Crystals that contain potassium and their calculated elastic constant C33 and elastic constant C11

The table lists the elastic constant C33 and elastic constant C11 of 12 crystals that contain potassium, as calculated with PBEsol in VASP.

| crystal | structure | C33 (GPa) | C11 (GPa) |
|---|---|---|---|
| KNaI2 | R-3m | 23 | 23 |
| K3Bi | P6_3/mmc | 26 | 22 |
| KNaAl2Ge2 | P4mm | 28 | 53 |
| KSnAs | P6_3mc | 40 | 57 |
| K3Cu3Sb2 | R-3m | 43 | 39 |
| KCdAs | P4/nmm | 43 | 70 |
| K3NaSe2O6 | P-3 | 52 | 59 |
| RbKH2 | P4/mmm | 54 | 55 |
| K2MgF4 | I4/mmm | 93 | 101 |
| KTiCuN2 | P-4m2 | 117 | 192 |
| KNbO3 | R3m | 240 | 241 |
| KYSn2O6 | P4/mmm | 323 | 302 |

- On the whole, a higher elastic constant C11 goes together with a higher elastic constant C33 in this table.
- One exception concerns KCdAs and RbKH2. The elastic constant C11 is higher for KCdAs (70 GPa) than for RbKH2 (55 GPa), while the elastic constant C33 of KCdAs, at 43 GPa, is lower than that of RbKH2, at 54 GPa.
- The highest elastic constant C33 in the table belongs to KYSn2O6, at 323 GPa, and the lowest to KNaI2, at 23 GPa.

It should be borne in mind that such calculations do not establish whether every one of these crystals can be made. Some are known only on paper.